**Crystals that contain magnesium: calculated minimum direct gap and density**

For this exercise we took 8 crystals that contain magnesium and calculated their minimum direct gap and density with r2SCANh, using VASP. The results are in the table.

| crystal | minimum direct gap (eV) | density (g/cm³) |
|---|---|---|
| Mg4Se3S (P-43m) | 4.0 | 3.023 |
| Mg3BeTe4 (P-43m) | 3.5 | 4.026 |
| Mg2NbAlO6 (Fm-3m) | 3.2 | 4.105 |
| Mg3ZnTe4 (P-43m) | 2.9 | 4.171 |
| Mg3CdTe4 (P-43m) | 2.9 | 4.261 |
| MgWN2 (P6_3/mmc) | 2.4 | 10.182 |
| MgMoN2 (P6_3/mmc) | 2.3 | 6.436 |
| Mg3HgTe4 (P-43m) | 2.0 | 4.798 |

Next we compared the density with the minimum direct gap. Crystals with a higher density mostly had a smaller minimum direct gap, though not in every case. The trend breaks for MgWN2 and Mg3HgTe4. Although the density of MgWN2 is higher (10.182 g/cm³, compared with 4.798 g/cm³ for Mg3HgTe4), the minimum direct gap of MgWN2 is larger (2.4 eV, compared with 2.0 eV). Of all the crystals, Mg4Se3S had the largest minimum direct gap (4.0 eV), while Mg3HgTe4 had the smallest (2.0 eV).